Films that contain oxygen: computed band gap, ionisation energy, mean nearest-neighbour distance and surface energy

Here are 8 films that contain oxygen. For each one we give the band gap, ionisation energy, mean nearest-neighbour distance and surface energy, calculated with PBE in SIESTA 5.4.2.

| crystal | crystal structure | film | band gap (eV) | ionisation energy (eV) | mean nearest-neighbour distance (Å) | surface energy (J/m²) |
|---|---|---|---|---|---|---|
| Sc2O3(0001) | P-3m1 | 11.1 Å | 3.8 | 6.8 | 2.1238 | 0.535 |
| LiTaO3(11-20) | R3c | 7.7 Å | 3.0 | 6.9 | 1.9155 | 1.350 |
| SiO2(0001) | P3_121 | 5.5 Å | 3.4 | 8.3 | 1.5978 | 2.341 |
| YOF(0001) | R-3m | 18.8 Å | 4.6 | 6.1 | 2.3299 | 1.049 |
| HfO2(100) | P4_2/nmc | 5.3 Å | 2.7 | 4.7 | 2.0682 | 1.798 |
| Na2O(111) | antifluorite | 12.8 Å | 1.7 | 2.8 | 2.4341 | 0.384 |
| BaWO4(110) | I4_1/amd | 11.3 Å | 4.2 | 6.6 | 1.9468 | 0.459 |
| Ta2ZnO6(001) | C2 | 5.8 Å | 3.9 | 5.7 | 1.8651 | 1.174 |

Crystals with a larger mean nearest-neighbour distance tend to have a lower surface energy. The tendency does not always hold. For YOF(0001) the mean nearest-neighbour distance is 2.3299 Å, for BaWO4(110) it is 1.9468 Å. The surface energy of YOF(0001) is 1.049 J/m², which is higher than the 0.459 J/m² of BaWO4(110). Na2O(111) has the largest mean nearest-neighbour distance in the table, at 2.4341 Å. SiO2(0001) has the smallest mean nearest-neighbour distance, at 1.5978 Å.